**Computed entropy at 298 K, static permittivity and refractive index for selected crystals of space group P3m1**

Using VASP with PBEsol, the entropy at 298 K, static permittivity and refractive index were calculated for each of 13 crystals of space group P3m1, and the table records the results.

| crystal | entropy at 298 K (J/(K·mol of atoms)) | static relative permittivity | long-wavelength refractive index |
|---|---|---|---|
| MgCd2S3 | 32.9 | 8.52 | 2.34 |
| ScInN2 | 20.2 | 13.03 | 2.63 |
| HfSiC2 | 17.1 | 17.96 | 3.46 |
| CdZnS2 | 33.4 | 9.39 | 2.49 |
| YScInN3 | 20.7 | 44.93 | 3.07 |
| AlGa3P4 | 25.2 | 11.96 | 3.15 |
| AlGa2N3 | 14.4 | 9.68 | 2.32 |
| AlGa2P3 | 24.7 | 11.96 | 3.14 |
| ScAlInN3 | 17.3 | 33.78 | 2.87 |
| Zn2CdS3 | 32.0 | 9.50 | 2.50 |
| MgZnSeS | 32.0 | 8.38 | 2.35 |
| MgZnTe2 | 40.5 | 9.68 | 2.69 |
| AlInP2 | 27.0 | 11.81 | 3.06 |

Of all entries, MgZnTe2 had the highest entropy at 298 K (40.5 J/(K·mol of atoms)) and AlGa2N3 the lowest entropy at 298 K (14.4 J/(K·mol of atoms)). The table showed a tendency for the entropy at 298 K to be lower in crystals whose static permittivity was higher.

For YScInN3 compared with AlGa2N3, the tendency was reversed. The static permittivity was 44.93 against 9.68, while the entropy at 298 K was 20.7 J/(K·mol of atoms) against 14.4 J/(K·mol of atoms), so YScInN3 had the higher static permittivity and still the higher entropy at 298 K. The comparison of MgZnTe2 and MgZnSeS gave a further exception. For MgZnTe2 the static permittivity came out higher, at 9.68 against 8.38, and the entropy at 298 K came out higher, at 40.5 J/(K·mol of atoms) against 32.0 J/(K·mol of atoms). The crystals AlGa2N3 and Zn2CdS3 had nearly the same static permittivity, 9.68 and 9.50, but clearly different entropies at 298 K, 14.4 J/(K·mol of atoms) and 32.0 J/(K·mol of atoms).